# Longitudinal speed of sound, Poisson's ratio and volume per atom calculated for crystals of three elements

The table below lists the longitudinal speed of sound, Poisson's ratio and volume per atom of 11 crystals of three elements, all calculated with PET-OMat-S in UPET 0.3.1.

```
crystal   structure  longitudinal speed of sound (km/s)  Poisson's ratio  volume per atom (Å³)
Mg2SnO4      spinel                                 7.3            0.264                  11.6
GaFe2P         P2_1                                 6.0            0.266                  11.8
MnNi2O4      spinel                                 5.6            0.452                  10.6
Ge2TeS       P4/mmm                                 4.2            0.255                  24.0
Ti2Al5Pt         P2                                 5.5            0.358                  15.9
WMoO6        P4/mmm                                 8.2            0.252                  14.1
NbW2Mo         Pmmm                                 5.3            0.323                  16.5
CoNiB          Aem2                                 7.0            0.320                   8.7
TiFePd         Imma                                 5.4            0.316                  14.8
CoPdPt         Imm2                                 4.4            0.316                  14.1
CoNiPd         P3m1                                 5.4            0.305                  12.5
```

In this set, the volume per atom was largest for Ge2TeS, with 24.0 Å³, and smallest for CoNiB, with 8.7 Å³. A higher longitudinal speed of sound tended to go with a smaller volume per atom in this set. WMoO6 did not follow this tendency. Its longitudinal speed of sound was higher than that of MnNi2O4 (8.2 km/s against 5.6 km/s), yet its volume per atom was larger, at 14.1 Å³ against 10.6 Å³. The tendency was also broken by Ti2Al5Pt and CoPdPt. At 5.5 km/s, the longitudinal speed of sound of Ti2Al5Pt was higher than the 4.4 km/s of CoPdPt, but the volume per atom of Ti2Al5Pt, at 15.9 Å³, was larger than the 14.1 Å³ found for CoPdPt. The 3 crystals that contain nickel had a mean volume per atom of 10.6 Å³, against 15.3 Å³ for the remaining crystals.